**Net spin moment per atom and surface energy in films with (110) faces that contain platinum, computed values**

For 10 films with (110) faces that contain platinum, net spin moment per atom and surface energy were computed using PBE in VASP, and the results are collected below.

```
crystal,crystal structure,film,net moment per atom (μB),surface energy (J/m²)
Fe2Co2NiPt(110),P4/mmm,4.1 Å,1.8,1.860
Fe2PdPt(110),P4/mmm,3.8 Å,1.8,1.893
Fe5Ni4Pt(110),Pmmm,4.2 Å,1.8,1.957
Fe2NiPt(110),Pmmm,8.6 Å,1.7,1.871
MnGaFePt(110),F-43m,8.5 Å,1.4,1.580
FeNi2Pt(110),Pmmm,8.5 Å,1.2,1.701
Ni2PdPt(110),Pmmm,6.5 Å,0.6,1.607
VPtSi(110),half-Heusler,4.1 Å,0.3,1.724
Al2CoPt(110),P4/mmm,8.5 Å,0.0,1.398
Al3CoNiPt(110),C2/m,9.7 Å,0.0,1.560
```

Broadly, where the net spin moment per atom is larger, the surface energy is higher too. MnGaFePt(110) and VPtSi(110) go against this: MnGaFePt(110) has the larger net spin moment per atom (1.4 μB against 0.3 μB), yet its surface energy is lower, 1.580 J/m² against 1.724 J/m².

Between Al2CoPt(110) (1.398 J/m²) and Fe5Ni4Pt(110) (1.957 J/m²) lies the whole spread of surface energy in this table. Mean surface energy: 1.810 J/m² for the 6 crystals that contain iron, 1.572 J/m² for all others.